### Band gap, lattice parameter a and density for a set of crystals of space group P-43m

Listed below are 8 crystals of space group P-43m together with their band gap, lattice parameter a and density, as calculated in SIESTA at the optB88-vdW level. The mean atomic mass in the table is not a calculated result. It follows directly from the chemical formula.

| crystal | band gap (eV) | a (Å) | density (g/cm³) | mean atomic mass (u) |
|---|---|---|---|---|
| Be4Se3S | 2.93 | 5.1123 | 3.8 | 38 |
| Al3InAs4 | 1.21 | 5.8571 | 4.1 | 62 |
| VCu3S4 | 1.03 | 5.4013 | 3.9 | 46 |
| Al4Sb3P | 0.93 | 6.0674 | 3.7 | 63 |
| Al3InSb4 | 0.79 | 6.3410 | 4.4 | 85 |
| In4SbAs3 | 0.00 | 6.3249 | 5.3 | 101 |
| Ga4P3N | 0.00 | 5.3077 | 4.3 | 48 |
| In4Sb3As | 0.00 | 6.5460 | 5.3 | 112 |

The largest lattice parameter a in the table belongs to In4Sb3As, at 6.5460 Å, and the smallest to Be4Se3S, at 5.1123 Å. There is a tendency, rather than a strict rule, for a larger lattice parameter a to accompany a higher mean atomic mass. One case running against this is VCu3S4, whose lattice parameter a (5.4013 Å) exceeds that of Ga4P3N (5.3077 Å) while its mean atomic mass (46 u) is lower than that of Ga4P3N (48 u). Of the crystals in the table, 4 contain antimony. Their lattice parameter a averages 6.3198 Å, against 5.4196 Å for the others.